Using SIESTA at the PBEsol level, we calculated the gap between filled and empty levels and maximum atomic spin moment of 14 point defects in crystals that contain germanium. The results are tabulated below. All structures were first relaxed with r2SCAN and then used unchanged in the calculations.

\begin{tabular}{lrrrr}
\hline
crystal & crystal structure & defect & gap between filled and empty levels (eV) & max. spin moment of an atom (μB) \\
\hline
TiGeO4 & Cmmm & 25\% N & 0.4 & 0.73 \\
MgGeSnO5 & Amm2 & N-doped, cell of 48 atoms & 1.1 & 0.79 \\
ZnGeN2 & Pna2\_1 & V-doped, cell of 32 atoms & 0.2 & 0.92 \\
Ge5SnN8 & Pm & Ge vacancy (site 4 of 5), cell of 27 atoms & 0.0 & 0.86 \\
GeTe & R3m & 3.7\% Fe & 0.0 & 3.24 \\
ZrGeO4 & I4\_1/a & Sc-doped, cell of 24 atoms & 0.0 & 0.09 \\
Si11Ge & Pmm2 & Si vacancy (site 6 of 7), cell of 23 atoms & 0.0 & 0.00 \\
CrGeTe3 & – & Te-on-Cr antisite, sheet, cell of 30 atoms & 0.0 & 3.28 \\
SiGeN2O & Cc & N vacancy (next to 2 Ge and 1 Si), cell of 29 atoms & 0.3 & 0.38 \\
Si2GeN4 & P2\_1/m & Ge vacancy, cell of 27 atoms & 0.0 & 0.74 \\
Ge2SnO6 & C2 & Ag-doped, cell of 36 atoms & 0.4 & 0.31 \\
Si7Ge & P-4m2 & Co-doped, cell of 32 atoms & 0.0 & 0.63 \\
GeSn2Se5S & – & Sb-doped, sheet, cell of 27 atoms & 0.0 & 0.09 \\
Si3Ge3N8 & R3 & Bi-doped, cell of 28 atoms & 0.0 & 0.25 \\
\hline
\end{tabular}

The Te-on-Cr antisite in CrGeTe3 tops the table for maximum atomic spin moment with 3.28 μB, while the Si vacancy in Si11Ge comes last with 0.00 μB. No clear trend links the gap between filled and empty levels to the maximum atomic spin moment across this set.